Listed below are 14 crystals of two elements with their Debye temperature, maximum zone-centre phonon frequency without LO shift and static permittivity, as computed with PBE in Quantum ESPRESSO 7.5.

| crystal | elastic Debye temperature (K) | max. phonon at Γ, no LO shift (cm⁻¹) | static relative permittivity |
|---|---|---|---|
| RbF (P6_3/mmc) | 151 | 164 | 5.0 |
| BeO (wurtzite) | 1238 | 859 | 7.3 |
| SrCl2 (fluorite) | 227 | 171 | 8.5 |
| Li2Te (antifluorite) | 271 | 296 | 8.7 |
| BAs (zinc blende) | 672 | 680 | 9.9 |
| AlP (wurtzite) | 535 | 426 | 10.4 |
| SiC (wurtzite) | 1141 | 817 | 10.6 |
| MgO (rock salt) | 898 | 366 | 10.9 |
| Al2O3 (R-3c) | 986 | 718 | 11.0 |
| AlAs (zinc blende) | 384 | 346 | 11.6 |
| BSb (zinc blende) | 467 | 582 | 12.0 |
| BaTe (rock salt) | 171 | 89 | 13.2 |
| LiH (rock salt) | 1168 | 590 | 14.8 |
| MgSe (rock salt) | 381 | 176 | 19.6 |

Where the maximum zone-centre phonon frequency without LO shift is higher, the Debye temperature is mostly higher too. Al2O3 departs from this tendency: its maximum zone-centre phonon frequency without LO shift is higher than that of LiH (718 cm⁻¹ against 590 cm⁻¹), yet its Debye temperature is lower (986 K against 1168 K). In addition, BSb has a higher maximum zone-centre phonon frequency without LO shift than MgO (582 cm⁻¹ and 366 cm⁻¹, respectively) but a lower Debye temperature (467 K and 898 K, respectively), which constitutes a further exception. Of the crystals listed, BeO has the highest Debye temperature (1238 K) and RbF the lowest (151 K). The maximum zone-centre phonon frequency without LO shift of BSb (582 cm⁻¹) is close to that of LiH (590 cm⁻¹). Their Debye temperature, however, differs clearly, at 467 K and 1168 K.